### A table of calculated band gap and effective electron mass for crystals that contain iodine

For 7 crystals that contain iodine, the band gap and effective electron mass were computed at the PBE level with GPAW 26.7.0. The values are given in the table. Structural relaxation had been performed beforehand with r2SCAN. Unlike the other columns, the mean atomic mass was derived from the formula rather than calculated.

| crystal | structure | mean atomic mass (u) | band gap (eV) | electron mass (mₑ) |
|---|---|---|---|---|
| Cs2SnI4BrCl | I4mm | 112 | 0.5 | 0.376 |
| CsCu2I3 | Cmcm | 107 | 2.1 | 0.268 |
| CsRbSiI5Br | Imm2 | 107 | 0.3 | 0.359 |
| SnPbI2F2 | P4mm | 103 | 1.8 | 0.394 |
| Rb2SnI4BrCl | I4mm | 101 | 0.5 | 0.392 |
| K2SnI4BrCl | I4mm | 91 | 0.5 | 0.513 |
| Sr2I2O | Cmmm | 89 | 2.5 | 0.648 |

The data showed a general tendency for the effective electron mass to be smaller where the mean atomic mass was higher. The tendency did not hold for Cs2SnI4BrCl compared with CsCu2I3: with a higher mean atomic mass (112 u against 107 u), Cs2SnI4BrCl had a larger effective electron mass, 0.376 mₑ against 0.268 mₑ. The largest effective electron mass in the table was found for Sr2I2O, at 0.648 mₑ, and the smallest for CsCu2I3, at 0.268 mₑ.

As is common for PBE, the calculated band gaps were expected to fall below measured values.